## Calculated net spin moment per atom and density of states near the Fermi level of crystals that contain ruthenium

Calculations with PBE in VASP 6.6.1 give the net spin moment per atom and density of states near the Fermi level of the 15 crystals that contain ruthenium listed here. Structural relaxation was done beforehand with PBEsol, a different method from that of the calculations themselves.

```json
[
  {"crystal": "BaSrRuO4", "structure": "I4mm", "net moment per atom (μB)": 0.091, "DOS within 0.2 eV of the Fermi level (states/eV per atom)": 0.492},
  {"crystal": "LaRu3Pb2", "structure": "P6/mmm", "net moment per atom (μB)": 0.128, "DOS within 0.2 eV of the Fermi level (states/eV per atom)": 1.067},
  {"crystal": "ZrRuN", "structure": "P4/nmm", "net moment per atom (μB)": 0.152, "DOS within 0.2 eV of the Fermi level (states/eV per atom)": 0.850},
  {"crystal": "VRuO3", "structure": "R32", "net moment per atom (μB)": 0.187, "DOS within 0.2 eV of the Fermi level (states/eV per atom)": 0.516},
  {"crystal": "Sr2RuSnO6", "structure": "C2/m", "net moment per atom (μB)": 0.200, "DOS within 0.2 eV of the Fermi level (states/eV per atom)": 0.494},
  {"crystal": "CoRuSi2", "structure": "P2_1", "net moment per atom (μB)": 0.216, "DOS within 0.2 eV of the Fermi level (states/eV per atom)": 0.466},
  {"crystal": "CoNiRu2", "structure": "Cm", "net moment per atom (μB)": 0.311, "DOS within 0.2 eV of the Fermi level (states/eV per atom)": 1.291},
  {"crystal": "BaCaRu2O6", "structure": "Pm", "net moment per atom (μB)": 0.322, "DOS within 0.2 eV of the Fermi level (states/eV per atom)": 0.510},
  {"crystal": "BaSrRu2O6", "structure": "Imm2", "net moment per atom (μB)": 0.360, "DOS within 0.2 eV of the Fermi level (states/eV per atom)": 0.432},
  {"crystal": "Co3Ru4", "structure": "R-3m", "net moment per atom (μB)": 0.375, "DOS within 0.2 eV of the Fermi level (states/eV per atom)": 1.391},
  {"crystal": "CuRu3", "structure": "Cu3Au type", "net moment per atom (μB)": 0.394, "DOS within 0.2 eV of the Fermi level (states/eV per atom)": 1.397},
  {"crystal": "NbCo3Cu3Ru", "structure": "P-4m2", "net moment per atom (μB)": 0.467, "DOS within 0.2 eV of the Fermi level (states/eV per atom)": 0.926},
  {"crystal": "KMnRuAs2", "structure": "I-4m2", "net moment per atom (μB)": 0.471, "DOS within 0.2 eV of the Fermi level (states/eV per atom)": 0.473},
  {"crystal": "CrRu2Si", "structure": "Heusler", "net moment per atom (μB)": 0.501, "DOS within 0.2 eV of the Fermi level (states/eV per atom)": 0.239},
  {"crystal": "FeRu2Sn", "structure": "Heusler", "net moment per atom (μB)": 1.032, "DOS within 0.2 eV of the Fermi level (states/eV per atom)": 0.554}
]
```

Of the crystals in the table, FeRu2Sn has the largest net spin moment per atom at 1.032 μB, and BaSrRuO4 has the smallest, at 0.091 μB. In this table, the net spin moment per atom and the density of states near the Fermi level show no clear relation to each other.